# Calculated band gap and mean nearest-neighbour distance for crystals that contain magnesium

For 11 crystals that contain magnesium we calculated the band gap and mean nearest-neighbour distance with r2SCAN in VASP, and the table collects the results.

| crystal | band gap (eV) | mean nearest-neighbour distance (Å) |
|---|---|---|
| Mg4Ag3Au (Im-3m) | 0.000 | 2.847 |
| Mg4TlAg3 (Im-3m) | 0.000 | 2.919 |
| MgTe2 (R-3m) | 0.000 | 2.840 |
| Na2Mg3P2S (P4/mmm) | 0.000 | 2.617 |
| BaMg2 (P6_3/mmc) | 0.000 | 3.398 |
| CaMg2PN (P4/mmm) | 0.641 | 2.319 |
| MgCd3S4 (Pm-3m) | 0.703 | 2.705 |
| MgCdHg2S4 (Pmm2) | 1.048 | 2.503 |
| CaMg3Se4 (Pm-3m) | 2.131 | 2.804 |
| MgZrO3 (P4mm) | 2.849 | 2.010 |
| Mg3ZnSe2S2 (Cm) | 2.938 | 2.433 |

In general, a larger band gap comes with a smaller mean nearest-neighbour distance in this table, with some exceptions. One pair that breaks the pattern is CaMg3Se4 and CaMg2PN. The band gap of CaMg3Se4 is 2.131 eV and that of CaMg2PN is 0.641 eV, yet the mean nearest-neighbour distance of CaMg3Se4, 2.804 Å, is larger than the 2.319 Å of CaMg2PN. Of all the crystals here, BaMg2 has the largest mean nearest-neighbour distance, at 3.398 Å, and MgZrO3 has the smallest, at 2.010 Å.